### Young's modulus, band gap and lattice parameter a of crystals of space group Fm-3m

The table below gives the Young's modulus, band gap and lattice parameter a of 7 crystals of space group Fm-3m, calculated with r2SCAN+D3(BJ) in GPAW.

| crystal | Young's modulus (GPa) | band gap (eV) | a (Å) |
|---|---|---|---|
| Li3Bi | 61.49 | 0.78 | 6.634 |
| Li3Pb | 49.03 | 0.00 | 6.589 |
| Li3In | 41.71 | 0.00 | 6.563 |
| Li3Ag | 22.30 | 0.00 | 6.359 |
| Li3Ge | 65.60 | 0.00 | 6.143 |
| Li3As | 89.62 | 1.66 | 6.051 |
| Li3P | 102.16 | 1.97 | 5.876 |

Of the crystals listed, Li3P has the highest Young's modulus, at 102.16 GPa, and Li3Ag the lowest Young's modulus, at 22.30 GPa. Crystals with a larger band gap tend, on the whole, to have a higher Young's modulus as well. An exception is Li3Bi compared with Li3Ge: although the band gap of Li3Bi is larger (0.78 eV against 0.00 eV), its Young's modulus is lower (61.49 GPa against 65.60 GPa).